Calculated values of c/a ratio, band gap and lattice parameter a are given below for 8 crystals of the 2H-MoS2 type. All calculations were performed with PBE+D3(BJ) in the unnamed code.

```
crystal	c/a	band gap (eV)	a (Å)
WS2	3.848	0.9	3.154
WSe2	3.899	0.9	3.279
MoS2	3.839	0.8	3.149
MoSe2	3.885	0.7	3.277
MoTe2	3.917	0.6	3.497
GeS2	3.099	0.0	3.427
PtSe2	3.071	0.0	3.571
SnS2	3.313	0.0	3.589
```

SnS2 shows the largest lattice parameter a of the table and MoS2 the smallest. Where the lattice parameter a is larger, the band gap is usually smaller.

Not all crystals follow this pattern. For WSe2, the lattice parameter a is 3.279 Å and thus larger than the 3.149 Å of MoS2, while the band gap of WSe2 (0.9 eV) is larger than that of MoS2 (0.8 eV). The lattice parameter a increases steadily down the group in the series MoS2 3.149 Å, MoSe2 3.277 Å, MoTe2 3.497 Å, in which only one element is varied.